The table below lists the density of states near the Fermi level, mean nearest-neighbour distance, formation energy and density of 12 crystals of three elements, all calculated with r2SCAN in VASP.

| crystal | structure | DOS within 0.2 eV of the Fermi level (states/eV per atom) | mean nearest-neighbour distance (Å) | formation energy (eV/atom) | density (g/cm³) |
|---|---|---|---|---|---|
| Cd3BN3 | P4/mmm | 0.08 | 1.90 | 0.05 | 6.829 |
| CrSO6 | P4/mmm | 0.29 | 1.66 | −0.61 | 3.477 |
| La2CdRh2 | P4/mbm | 0.63 | 2.90 | −0.68 | 8.472 |
| In5As4N | R3m | 0.07 | 2.50 | −0.19 | 5.720 |
| SrMg2Pb | P4/mmm | 0.49 | 3.31 | −0.11 | 4.693 |
| Ge2SnPb | R3m | 0.08 | 2.68 | 0.14 | 6.460 |
| NaAlAg3 | P6/mmm | 0.25 | 2.77 | −0.03 | 6.442 |
| NaAuAs | P6_3/mmc | 0.56 | 2.74 | −0.36 | 7.199 |
| Ba2MoO4 | I4/mmm | 0.39 | 2.23 | −2.72 | 6.645 |
| AgHgO | half-Heusler | 0.23 | 2.53 | 0.00 | 10.794 |
| LiPd2Sn | Heusler | 0.38 | 2.73 | −0.65 | 9.006 |
| In4Au3Sn | P4mm | 0.32 | 3.01 | −0.06 | 10.746 |

In this set, Ge2SnPb stands at the top in formation energy, with 0.14 eV/atom, and Ba2MoO4 at the bottom, with −2.72 eV/atom. As a rule, though not without exceptions, the crystals whose density of states near the Fermi level is higher are those whose formation energy is lower. A case that does not fit is that of SrMg2Pb and CrSO6. The density of states near the Fermi level is 0.49 states/eV per atom for SrMg2Pb and 0.29 states/eV per atom for CrSO6, and the formation energy is −0.11 eV/atom and −0.61 eV/atom, so the crystal with the higher density of states near the Fermi level here has the higher formation energy. Averaged over the 3 crystals that contain oxygen, the formation energy is −1.11 eV/atom. For the remaining crystals the mean is −0.21 eV/atom.